For 15 crystals that contain oxygen, the density, bulk modulus, volume per atom and Young's modulus were calculated with PET-OMAD-S, using UPET. The results are given in the following table.

```
crystal	structure	density (g/cm³)	bulk modulus (GPa)	volume per atom (Å³)	Young's modulus (GPa)
AlGa3O6	Cm	5.34	171	10.3	206.99
LaVO4	I4_1/amd	4.54	60	15.5	77.23
Rb2NbBiO6	Fm-3m	6.75	137	14.0	227.37
HfO2	Pca2_1	10.67	216	10.9	287.85
Nb2O5	Pmmn	4.52	155	13.9	134.56
Cr2MoO9	Cmmm	3.58	166	13.3	256.87
LaNbO4	C2/c	5.86	117	14.0	95.34
MgTa2O6	C2/m	7.21	114	12.3	120.32
TiWO4	Cmmm	7.62	243	10.7	250.35
WMoO5	Cmcm	4.88	147	17.5	147.91
NaLi3Cr2O8	C2/m	2.85	49	11.5	56.67
BaO	P6_3/mmc	5.22	59	24.4	44.21
Mg3ZnO4	R-3m	4.44	173	9.5	263.58
ReWO6	P4/mbm	7.25	168	13.3	295.28
K3W4O12	Im-3m	7.35	217	12.4	319.37
```

The Young's modulus ranged from 44.21 GPa for BaO to 319.37 GPa for K3W4O12. On the whole, the bulk modulus increased with the Young's modulus, so that crystals with a higher Young's modulus mostly had a higher bulk modulus. A comparison of ReWO6 and TiWO4 gave a contrary result: ReWO6 had a higher Young's modulus (295.28 GPa, against 250.35 GPa for TiWO4), but its bulk modulus was lower (168 GPa, against 243 GPa). Among the crystals in the table, 4 contain tungsten. Their mean Young's modulus was 253.23 GPa, while that of the others was 161.00 GPa.